## Computed maximum gap near the Fermi level, distance to the site's neighbours, substitution energy and change in volume per atom for tantalum-doped crystals that contain selenium

Using VASP at the rev-vdW-DF2 level, I obtained the maximum gap near the Fermi level, distance to the site's neighbours, substitution energy and change in volume per atom of 6 tantalum-doped crystals that contain selenium, as listed below.

\begin{tabular}{lrrrrrr}
\hline
crystal & crystal structure & defect & max. gap near the Fermi level (eV) & mean distance to neighbours (Å) & substitution energy (eV) & change in volume (\%) \\
\hline
WMoSe2S2 & P-6m2 & Ta-doped, cell of 24 atoms & 0.64 & 2.4586 & -0.940 & 0.284 \\
WMoSeS3 & P3m1 & Ta-doped, cell of 24 atoms & 0.58 & 2.4506 & -0.804 & 0.351 \\
WMo3Se8 & Pmm2 & Ta-doped, cell of 24 atoms & 0.71 & 2.5691 & -0.286 & 0.354 \\
WMoTe2Se2 & P3m1 & Ta-doped, cell of 24 atoms & 0.50 & 2.6723 & -0.734 & 0.381 \\
WMoTe2SeS & Cm & Ta-doped, cell of 24 atoms & 0.55 & 2.6598 & -0.145 & 0.410 \\
Mo2Te2SeS & P3m1 & Ta-doped, cell of 24 atoms & 0.26 & 2.6151 & -0.616 & 0.605 \\
\hline
\end{tabular}

In most cases, the crystal with the larger distance to the site's neighbours also has the larger change in volume per atom. One counterexample is Ta-doped WMoTe2Se2 compared with Ta-doped Mo2Te2SeS. Its distance to the site's neighbours is larger (2.6723 Å versus 2.6151 Å), while its change in volume per atom is smaller (0.381 % versus 0.605 %). The distance to the site's neighbours ranges from 2.4506 Å for Ta-doped WMoSeS3 up to 2.6723 Å for Ta-doped WMoTe2Se2.